Calculated values of band gap, ionisation energy and electron affinity for single layers

This table gives the band gap, ionisation energy and electron affinity of 7 single layers. All values were calculated with HSE06 using VASP. Before these calculations, I relaxed all structures with PBE.

```
crystal    band gap (eV)  ionisation energy (eV)  electron affinity (eV)
Ta2NiS5            0.269                     5.7                     5.5
Hf2SnSeS5          1.610                     6.9                     5.3
ZrPtSe4            0.796                     5.6                     4.8
NbIrS4             1.042                     5.7                     4.7
LiAlI4             2.554                     6.7                     4.1
Si2GeP3            2.516                     6.2                     3.7
In2ICl             2.645                     5.2                     2.5
```

As a rule, though with some exceptions, I find a smaller electron affinity for crystals whose band gap is larger. The tendency does not hold for Hf2SnSeS5 and ZrPtSe4. The band gap of Hf2SnSeS5 is larger (1.610 eV, against 0.796 eV for ZrPtSe4). Its electron affinity is larger (5.3 eV, against 4.8 eV). Of the crystals in the table, 3 contain sulfur. Their mean band gap is 0.974 eV, while that of the others is 2.128 eV. In2ICl has the largest band gap in the table, at 2.645 eV, while the smallest band gap, 0.269 eV, belongs to Ta2NiS5.